Calculated bulk modulus and minimum optical phonon frequency of crystals that contain thallium

Below are the bulk modulus and minimum optical phonon frequency of 9 crystals that contain thallium. All values come from calculations with PBEsol in VASP.

\begin{tabular}{lrr}
\hline
crystal & bulk modulus (GPa) & min. optical phonon at Γ (cm⁻¹) \\
\hline
TaNbTl2O6 (P4/mmm) & 198.2 & -236 \\
TlPbI3 (cubic perovskite) & 17.9 & -42 \\
InTlSe2 (I4/mcm) & 30.1 & 19 \\
Y3TlP4 (Pm-3m) & 84.7 & 23 \\
NaIn2TlC2 (P-6m2) & 51.0 & 31 \\
In2TlP3 (P3m1) & 62.4 & 39 \\
KTlCl2 (P-3m1) & 20.4 & 40 \\
GaTlCu2S4 (I-42m) & 75.9 & 59 \\
NbTlPt (half-Heusler) & 163.2 & 149 \\
\hline
\end{tabular}

Between the minimum optical phonon frequency and the bulk modulus, no clear relation can be seen in these results. The minimum optical phonon frequency ranges from −236 cm⁻¹ for TaNbTl2O6 to 149 cm⁻¹ for NbTlPt.

In the table below, a negative frequency denotes an imaginary phonon frequency. Such a value means that the structure is not stable in this form. Calculations of this kind do not show whether all of these crystals can be made, and some exist only on paper.